# Formation energy and maximum atomic spin moment calculated for crystals of space group Pm

Listed here are 6 crystals of space group Pm together with their formation energy and maximum atomic spin moment, which were obtained from PBEsol calculations in Quantum ESPRESSO 7.5. The column of mean atomic masses is derived from the formulas rather than computed.

```
crystal     mean atomic mass (u)  formation energy (eV/atom)  max. spin moment of an atom (μB)
NiPt2RuSi4                  82.8                      -0.683                             0.169
Hf2TiWO8                    59.7                      -2.984                             0.268
MnCrB7C                     19.5                      -0.176                             0.460
Co2NiRuGe4                  71.0                      -0.276                             0.543
CoAgPdSn                    98.0                      -0.037                             1.462
Co6Pd3Ir                    86.5                       0.108                             1.985
```

In most cases, a larger maximum atomic spin moment goes together with a higher formation energy. This does not hold for Hf2TiWO8 compared with NiPt2RuSi4. With a larger maximum atomic spin moment, 0.268 μB versus 0.169 μB, Hf2TiWO8 nonetheless has a lower formation energy, -2.984 eV/atom versus -0.683 eV/atom. Among these crystals, Co6Pd3Ir has the highest formation energy, 0.108 eV/atom, and Hf2TiWO8 the lowest formation energy, -2.984 eV/atom.